Listed in the table are the mean nearest-neighbour distance and minimum optical phonon frequency of 7 crystals of three elements, computed with LDA using the VASP 6.6.1 code.

| crystal | structure | mean nearest-neighbour distance (Å) | min. optical phonon at Γ (cm⁻¹) |
|---|---|---|---|
| Hg2SeS | P3m1 | 2.565 | 18.9 |
| NaCdP | P6_3mc | 2.600 | 29.4 |
| In2AsP | Pmn2_1 | 2.546 | 50.5 |
| Ba2PCl | R-3m | 3.156 | 77.5 |
| Ni2AuSn | Heusler | 2.622 | 139.6 |
| TiTaRu2 | Heusler | 2.664 | 168.8 |
| YHSe | P-6m2 | 2.414 | 197.0 |

We looked for a connection between minimum optical phonon frequency and mean nearest-neighbour distance in these data but found none that is clear. At one end of the range is Ba2PCl, whose mean nearest-neighbour distance is largest in the table at 3.156 Å, and at the other end is YHSe, whose mean nearest-neighbour distance is smallest, at 2.414 Å.